This table records the lattice parameter a and density of states near the Fermi level obtained for 7 crystals of space group P-6m2 that contain boron. All values were calculated with PBE in CP2K.

```json
[
  {"crystal": "LiZnB2", "a (Å)": 3.8774, "DOS within 0.2 eV of the Fermi level (states/eV per atom)": 0.15},
  {"crystal": "TaVB2", "a (Å)": 3.7487, "DOS within 0.2 eV of the Fermi level (states/eV per atom)": 0.17},
  {"crystal": "Cd3Si3B2C2", "a (Å)": 3.5141, "DOS within 0.2 eV of the Fermi level (states/eV per atom)": 0.25},
  {"crystal": "Cd3Sn3B2C2", "a (Å)": 3.8892, "DOS within 0.2 eV of the Fermi level (states/eV per atom)": 0.26},
  {"crystal": "Cd3Ge3B2C2", "a (Å)": 3.6346, "DOS within 0.2 eV of the Fermi level (states/eV per atom)": 0.34},
  {"crystal": "Cd3Pb3B2C2", "a (Å)": 4.0097, "DOS within 0.2 eV of the Fermi level (states/eV per atom)": 0.43},
  {"crystal": "W2SiB", "a (Å)": 2.9858, "DOS within 0.2 eV of the Fermi level (states/eV per atom)": 0.62}
]
```

- Cd3Pb3B2C2 had the largest lattice parameter a in the table (4.0097 Å), and W2SiB had the smallest lattice parameter a (2.9858 Å).
- In these results, density of states near the Fermi level and lattice parameter a did not appear to be related in any clear way.
- For Cd3Si3B2C2 3.5141 Å, Cd3Ge3B2C2 3.6346 Å, Cd3Sn3B2C2 3.8892 Å, Cd3Pb3B2C2 4.0097 Å, in which one element moved down its group, the lattice parameter a went up at every step.